Calculated band gap, density and volume per atom of crystals with the half-Heusler structure that contain selenium

This table collects PBE results for the band gap, density and volume per atom of 7 crystals with the half-Heusler structure that contain selenium. I performed the calculations with VASP 6.6.1. The mean atomic mass is taken from the formula of each crystal and does not come from the computations.

```
crystal  band gap (eV)  density (g/cm³)  volume per atom (Å³)  mean atomic mass (u)
KNaSe              2.0            2.359                33.096                 47.02
NaLiSe             2.5            2.643                22.810                 36.30
RbLiSe             2.0            2.816                33.689                 57.13
RbNaSe             1.8            2.829                36.666                 62.48
RbCuSe             0.0            4.196                30.072                 76.00
RbAgSe             0.4            4.667                32.297                 90.77
LiAgSe             0.2            5.239                20.474                 64.59
```

Crystals with a higher density tend to have a higher mean atomic mass as well. Compare NaLiSe and KNaSe. The density of NaLiSe is higher (2.643 g/cm³ against 2.359 g/cm³), but its mean atomic mass is lower (36.30 u against 47.02 u), contrary to the tendency. For KNaSe, the volume per atom is 33.096 Å³, compared with 22.810 Å³ for NaLiSe. As density is mean atomic mass over volume per atom, this larger volume explains why KNaSe is the less dense crystal even though its atoms are heavier. Among the crystals, 3 contain sodium. Their mean density is 2.610 g/cm³, compared with 4.229 g/cm³ for the others. In terms of density, LiAgSe (5.239 g/cm³) and KNaSe (2.359 g/cm³) mark the two ends of the set. As is usual for PBE, the volumes here are likely a little too large, and the densities correspondingly a little too low.